## Calculated elastic constant C11 and lattice parameter a of crystals of space group F-43m

The elastic constant C11 and lattice parameter a of 9 crystals of space group F-43m were calculated with EAM in LAMMPS 22 Jul 2025, and the results are collected in the following table.

| crystal | C11 (GPa) | a (Å) |
|---|---|---|
| AlCuAgPt | 30 | 6.18 |
| AlCu2Ag | 76 | 6.15 |
| FeCoAgPb | 114 | 6.49 |
| FeCoNi2 | 133 | 5.66 |
| NiCu2Ag | 145 | 6.00 |
| AlCuWMo | 176 | 6.31 |
| TiCu4W | 223 | 6.82 |
| TiTaNi4 | 241 | 6.73 |
| TiPt4Mo | 270 | 7.28 |

- The elastic constant C11 ranges from 30 GPa for AlCuAgPt up to 270 GPa for TiPt4Mo.
- If we order the crystals by elastic constant C11, the lattice parameter a mostly increases along the list, so a higher elastic constant C11 tends to come with a larger lattice parameter a.
- One exception is FeCoNi2 compared with AlCuAgPt. Its elastic constant C11 of 133 GPa exceeds the 30 GPa of AlCuAgPt, while its lattice parameter a of 5.66 Å is smaller than the 6.18 Å of AlCuAgPt.
- We find another departure from the pattern in NiCu2Ag and FeCoAgPb. With 145 GPa, the elastic constant C11 of NiCu2Ag is higher than the 114 GPa of FeCoAgPb, and yet the lattice parameter a of NiCu2Ag, 6.00 Å, is smaller than that of FeCoAgPb, 6.49 Å.
- Among the crystals, 3 contain titanium. Their mean elastic constant C11 is 245 GPa, against 112 GPa for the others.